Lattice parameter a, density and Fermi velocity in a set of crystals of space group I4/mmm that contain aluminium

The lattice parameter a, density and Fermi velocity tabulated here were calculated for 6 crystals of space group I4/mmm that contain aluminium. The calculations used LDA and were run in SIESTA.

| crystal | a (Å) | density (g/cm³) | mean Fermi velocity (×10⁵ m/s) |
|---|---|---|---|
| TiAl3 | 3.781 | 3.53 | 4.7 |
| VAl3 | 3.706 | 3.90 | 2.2 |
| Al3Cu | 3.858 | 4.18 | 12.9 |
| ZrAl3 | 3.956 | 4.28 | 6.0 |
| V2Al | 3.070 | 5.27 | 2.9 |
| Cr2Al | 2.896 | 6.08 | 2.8 |

The Fermi velocity ranges from 2.2 ×10⁵ m/s for VAl3 up to 12.9 ×10⁵ m/s for Al3Cu. The lattice parameter a and the Fermi velocity broadly rise together: entries whose lattice parameter a is larger mostly have a Fermi velocity that is higher too. VAl3 and V2Al illustrate an exception: the lattice parameter a of VAl3 (3.706 Å) is larger than that of V2Al (3.070 Å), but the Fermi velocity of VAl3 (2.2 ×10⁵ m/s) is lower than that of V2Al (2.9 ×10⁵ m/s).